Crystals of three elements: degree of spin polarisation near the Fermi level, density of states near the Fermi level, Fermi velocity and maximum atomic spin moment

The table lists the degree of spin polarisation near the Fermi level, density of states near the Fermi level, Fermi velocity and maximum atomic spin moment of 8 crystals of three elements, calculated with PBEsol in GPAW 26.7.0. Structure relaxation was done separately, with PBE, before these runs.

```
crystal,structure,degree of spin polarisation (%),DOS within 0.2 eV of the Fermi level (states/eV per atom),mean Fermi velocity (×10⁵ m/s),max. spin moment of an atom (μB)
VCdN2,R-3m,62.81,0.5,2.0,0.837
Fe2CoCu,P2/m,53.18,0.9,2.9,2.505
MnGeN2,P3m1,43.55,0.5,2.6,2.266
MnCuTe2,P-3m1,18.63,0.5,4.7,3.719
Al2CoRh,P4/mmm,14.34,0.4,3.4,0.165
CoNiPd2,Cmmm,75.99,1.5,2.4,1.973
CoNiCu2,P2/m,64.75,1.1,2.5,1.668
Fe2CoAu,P4/mmm,67.86,1.0,2.8,2.705
```

Compared pair by pair, the crystal whose density of states near the Fermi level is higher usually has the higher degree of spin polarisation near the Fermi level too. The tendency does not hold for Fe2CoCu and VCdN2. Although Fe2CoCu has a higher density of states near the Fermi level (0.9 states/eV per atom against 0.5 states/eV per atom), its degree of spin polarisation near the Fermi level of 53.18 % is lower than the 62.81 % of VCdN2.

The density of states near the Fermi level is highest for CoNiPd2, at 1.5 states/eV per atom, and lowest for Al2CoRh, at 0.4 states/eV per atom. The mean density of states near the Fermi level is 1.0 states/eV per atom among the 5 crystals that contain cobalt and 0.5 states/eV per atom among the rest.